# Formation energy, maximum atomic spin moment and volume per atom of crystals that contain cobalt

We calculate the formation energy, maximum atomic spin moment and volume per atom of 14 crystals that contain cobalt with PBE in VASP 6.6.1 and collect the values in the table below.

\begin{tabular}{lrrr}
\hline
crystal & formation energy (eV/atom) & max. spin moment of an atom (μB) & volume per atom (Å³) \\
\hline
MnFe3CoPd3 (Pmm2) & 0.008 & 3.65 & 13.57 \\
FeCo2 (CdI2 type) & 0.040 & 2.48 & 11.20 \\
AlCo5Ag6 (P3m1) & 0.246 & 1.83 & 14.89 \\
Zn7Co9Sb2As6 (Fm-3m) & -0.129 & 1.75 & 15.24 \\
Co6Pd14Bi7 (R-3) & 0.022 & 1.73 & 17.65 \\
FeCoB2 (I-4m2) & -0.377 & 1.62 & 7.94 \\
Co3Mo3C (Fd-3m) & -0.047 & 1.14 & 12.01 \\
Zr8CdCoPd2 (P4/mmm) & -0.317 & 0.85 & 20.42 \\
Ti2Co12P7 (P-6) & -0.732 & 0.79 & 11.27 \\
Co2MoSi3 (Pmc2\_1) & -0.387 & 0.36 & 12.88 \\
Zn6Co2Ir9B5 (Pmm2) & -0.215 & 0.23 & 12.40 \\
Ba3Co4Sn4 (I-43m) & -0.224 & 0.01 & 24.02 \\
Ta6Co6Ni (R-3m) & -0.254 & 0.00 & 13.74 \\
YGa4Co (Cmcm) & -0.498 & 0.00 & 17.20 \\
\hline
\end{tabular}

Crystals with a larger maximum atomic spin moment mostly have a higher formation energy as well. Compare Ti2Co12P7 with Ta6Co6Ni: Ti2Co12P7 has the larger maximum atomic spin moment (0.79 μB versus 0.00 μB) but the lower formation energy (−0.732 eV/atom versus −0.254 eV/atom).

FeCoB2 and Zn6Co2Ir9B5 also break the tendency: FeCoB2 has the larger maximum atomic spin moment (1.62 μB against 0.23 μB), yet its formation energy is lower than that of Zn6Co2Ir9B5 (−0.377 eV/atom against −0.215 eV/atom). The mean maximum atomic spin moment is 2.58 μB for the 3 crystals that contain iron and 0.79 μB for all others.